For 8 cadmium-doped crystals, we worked out the substitution energy and distance to the site's neighbours. The method was PET-MAD-S 1.6+D3(BJ), and the program was UPET 0.3.1. The table shows the values.

```
crystal  crystal structure                                                               defect  substitution energy (eV)  mean distance to neighbours (Å)
YAlO3                 Imma                                           Cd-doped, cell of 40 atoms                     7.332                             2.33
InSiTe3              P-31m                                           Cd-doped, cell of 30 atoms                     0.305                             3.02
GaSb           zinc blende                                           Cd-doped, cell of 32 atoms                     0.470                             2.74
InCuTe2              I-42d                                           Cd-doped, cell of 32 atoms                    -0.357                             2.80
GaBP2                  R3m                                           Cd-doped, cell of 28 atoms                     2.116                             2.39
GaIn3N4                 Cm  Cd-doped, +1.2% biaxial strain in the (001) plane, cell of 32 atoms                     2.562                             2.24
GaCuSe2              I-42d                                           Cd-doped, cell of 40 atoms                    -0.210                             2.61
Al2GaP3               P3m1                                           Cd-doped, cell of 24 atoms                     1.456                             2.48
```

There is a trend in the table. Crystals with a larger distance to the site's neighbours tend to have a lower substitution energy. An exception is Cd-doped YAlO3. Its distance to the site's neighbours is larger than that of Cd-doped GaIn3N4, at 2.33 Å against 2.24 Å. Its substitution energy is higher, though, at 7.332 eV against 2.562 eV.

The mean distance to the site's neighbours is 2.49 Å for the 5 crystals that contain gallium. It is 2.72 Å for the other crystals. Of all the crystals, Cd-doped InSiTe3 has the largest distance to the site's neighbours (3.02 Å). Cd-doped GaIn3N4 has the smallest distance to the site's neighbours (2.24 Å). Each defect is neutral. Its energy is for atoms taken from or given to the pure elements.